Below are 9 point defects in crystals that contain fluorine. Their defect formation energy, maximum shift of a host atom and outward shift of the neighbours were calculated with PBE. The program was the unnamed code.

| crystal | crystal structure | defect | defect formation energy (eV) | max. shift of a host atom (Å) | mean outward shift of neighbours (Å) |
|---|---|---|---|---|---|
| Ag2F | CdI2 type | F vacancy, cell of 26 atoms | 2.717 | 0.06 | 0.0 |
| InBTeF4 | F-43m | Te-on-In antisite, cell of 28 atoms | 1.181 | 0.08 | 0.0 |
| CaF2 | fluorite | F vacancy, cell of 23 atoms | 0.675 | 0.02 | 0.0 |
| Ta2O2F3 | C2/c | F vacancy (site 1 of 2), cell of 27 atoms | 5.867 | 0.08 | 0.0 |
| Rb2IrF6 | P-3m1 | F vacancy, cell of 26 atoms | 3.834 | 0.46 | 0.0 |
| LiF | rock salt | F vacancy, cell of 31 atoms | 1.038 | 0.04 | 0.0 |
| RbBe2BO3F2 | R32 | F vacancy, cell of 35 atoms | 6.656 | 0.08 | 0.1 |
| Cs4PtIrF12 | P-3m1 | Cs vacancy (site 2 of 2), cell of 35 atoms | 4.395 | 0.65 | 0.1 |
| SrCa2F6 | I4/mmm | Sr vacancy, cell of 35 atoms | 13.383 | 0.14 | 0.1 |

As a rule, a higher defect formation energy goes with a larger outward shift of the neighbours in this table. Compare the F vacancy in Ta2O2F3 with the Cs vacancy in Cs4PtIrF12. The F vacancy in Ta2O2F3 has a defect formation energy of 5.867 eV, the Cs vacancy in Cs4PtIrF12 one of 4.395 eV. Still, the F vacancy in Ta2O2F3 has a smaller outward shift of the neighbours, with 0.0 Å against 0.1 Å. No crystal in the table has a defect formation energy above that of the Sr vacancy in SrCa2F6, which is 13.383 eV. No crystal has one below that of the F vacancy in CaF2, which is 0.675 eV. The defects are neutral. Their energies are for atoms exchanged with the pure elements.